### Net spin moment per atom and mean nearest-neighbour distance for a set of crystals of space group P-6m2

Below are the net spin moment per atom and mean nearest-neighbour distance of 12 crystals of space group P-6m2. The values come from PBEsol calculations done in VASP 6.6.1, not from measurement.

| crystal | net moment per atom (μB) | mean nearest-neighbour distance (Å) |
|---|---|---|
| NbV4MoC6 | 0.000 | 2.1176 |
| Nb2CrN3 | 0.205 | 2.1216 |
| Co5Ni2SiGe3 | 0.195 | 2.3023 |
| Co3Ge2 | 0.379 | 2.3031 |
| Ni3Cu | 0.388 | 2.4508 |
| NiCu | 0.263 | 2.4618 |
| Mn3Fe3GeSn | 1.315 | 2.4865 |
| Fe4Sb2TeSe | 0.619 | 2.4873 |
| CoIr | 0.825 | 2.5092 |
| Ni2Pd | 0.544 | 2.5112 |
| Fe3Ni3Sn2 | 0.885 | 2.5145 |
| In3Co4Au | 0.852 | 2.5632 |

As a rule, the mean nearest-neighbour distance tends to be larger where the net spin moment per atom is larger. Against the tendency, the mean nearest-neighbour distance of Mn3Fe3GeSn is smaller than that of Ni2Pd (2.4865 Å against 2.5112 Å), even though Mn3Fe3GeSn has the larger net spin moment per atom (1.315 μB against 0.544 μB). The largest net spin moment per atom belongs to Mn3Fe3GeSn, at 1.315 μB. The smallest belongs to NbV4MoC6, at 0.000 μB. For the 3 entries that contain iron, the net spin moment per atom averages 0.940 μB. The remaining entries average 0.406 μB.